Table of effective hole mass, minimum direct gap and effective electron mass for crystals of 5 elements

This entry gives effective hole mass, minimum direct gap and effective electron mass for 7 crystals of 5 elements. The values come from PBEsol calculations in SIESTA. Geometries were not relaxed here. They were taken from a relaxation with PBE. Mean atomic mass comes from the formula alone, not from the calculations.

| crystal | hole mass (mₑ) | minimum direct gap (eV) | mean atomic mass (u) | electron mass (mₑ) |
|---|---|---|---|---|
| SrLiLaHf3O9 (P3m1) | 1.6 | 3.48 | 60.9 | 1.380 |
| SrLiLaZr3O9 (P3m1) | 1.6 | 3.32 | 43.4 | 1.058 |
| Sr2Bi2BrClO4 (Amm2) | 2.8 | 3.31 | 77.3 | 0.623 |
| SrLiLaTi3O9 (P3m1) | 1.4 | 2.26 | 34.7 | 0.908 |
| YScAl2Ga4N8 (I-4m2) | 1.5 | 2.20 | 36.2 | 0.229 |
| YSc2Al2GaN6 (C2) | 0.7 | 1.74 | 32.2 | 0.400 |
| SrLiLaSn3O9 (P3m1) | 1.4 | 0.69 | 48.9 | 0.177 |

There is a tendency here. Crystals with a larger minimum direct gap usually have a larger effective electron mass. An example that breaks the trend is Sr2Bi2BrClO4, whose minimum direct gap of 3.31 eV is larger than the 2.26 eV of SrLiLaTi3O9, but whose effective electron mass of 0.623 mₑ is smaller than the 0.908 mₑ of SrLiLaTi3O9. Minimum direct gap ranges from 0.69 eV for SrLiLaSn3O9 to 3.48 eV for SrLiLaHf3O9.